This table contains calculated values of the gap between filled and empty levels and maximum atomic spin moment for 10 phosphorus vacancies. The calculations were made with HSE06 in VASP 6.6.1. All structures had been relaxed with r2SCAN before the values were calculated.

\begin{tabular}{lrrrr}
\hline
crystal & crystal structure & defect & gap between filled and empty levels (eV) & max. spin moment of an atom (μB) \\
\hline
Al3GaP4 & Amm2 & P vacancy (next to 4 Al), cell of 31 atoms & 0.361 & 0.1 \\
Li6PBrO5 & F-43m & P vacancy, cell of 51 atoms & 1.200 & 1.1 \\
Al5AsP4 & Imm2 & P vacancy (site 1 of 2), cell of 29 atoms & 0.536 & 0.1 \\
AlP & zinc blende & P vacancy, cell of 53 atoms & 0.000 & 0.0 \\
AlInP2 & P-4m2 & P vacancy (next to 4 Al), cell of 31 atoms & 0.000 & 0.1 \\
B2PN & R3m & P vacancy, cell of 27 atoms & 1.591 & 0.4 \\
CdP2 & Pna2\_1 & P vacancy (site 1 of 2), cell of 23 atoms & 0.566 & 0.2 \\
Al5GaSb2P4 & Cm & P vacancy (site 2 of 4), cell of 23 atoms & 0.000 & 0.1 \\
Ga2InP3 & P6\_3mc & P vacancy (next to 1 Ga and 3 In), cell of 35 atoms & 0.022 & 0.2 \\
PtP2 & Pa-3 & P vacancy, cell of 23 atoms & 0.247 & 0.3 \\
\hline
\end{tabular}

The maximum atomic spin moment mostly increases along with the gap between filled and empty levels. This does not hold for the P vacancy in Al5AsP4 and the P vacancy in Ga2InP3. The gap between filled and empty levels of the P vacancy in Al5AsP4 is larger, 0.536 eV against 0.022 eV, while its maximum atomic spin moment is smaller, 0.1 μB against 0.2 μB. Averaged over the 5 crystals that contain aluminium, the gap between filled and empty levels is 0.179 eV. Over the other crystals it is 0.725 eV.